This page collects calculated lattice parameter a and maximum zone-centre phonon frequency without LO shift for 9 crystals of space group P3m1 that contain iodine. The calculations were carried out in SevenNet at the SevenNet-0 level.

| crystal | a (Å) | max. phonon at Γ, no LO shift (cm⁻¹) |
|---|---|---|
| CoPtAsI | 3.685 | 264 |
| PdPtPI | 3.661 | 252 |
| NiPtAsI | 3.719 | 227 |
| Cu2ICl | 4.058 | 226 |
| Cd2AsI | 4.543 | 196 |
| PdPtAsI | 3.844 | 170 |
| PdPtSbI | 4.080 | 146 |
| Hg2AsI | 4.297 | 97 |
| Hg2BiI | 4.498 | 89 |

The lattice parameter a of Cd2AsI, 4.543 Å, is the largest value in the table. At the other end, 3.661 Å is obtained for PdPtPI. When the crystals are compared by lattice parameter a, those with the larger values are mostly found to have a lower maximum zone-centre phonon frequency without LO shift. This does not hold for every pair. Cd2AsI has a larger lattice parameter a than PdPtSbI (4.543 Å against 4.080 Å), but a higher maximum zone-centre phonon frequency without LO shift (196 cm⁻¹ against 146 cm⁻¹). For Cu2ICl and PdPtSbI, almost equal values of lattice parameter a are found, 4.058 Å and 4.080 Å, while the maximum zone-centre phonon frequency without LO shift differs clearly: 226 cm⁻¹ against 146 cm⁻¹. Averaged over the 5 crystals that contain platinum, the lattice parameter a is 3.798 Å. For the remaining crystals, the average is 4.349 Å. The lattice parameter a increases at every step down the group in the series PdPtPI 3.661 Å, PdPtAsI 3.844 Å, PdPtSbI 4.080 Å.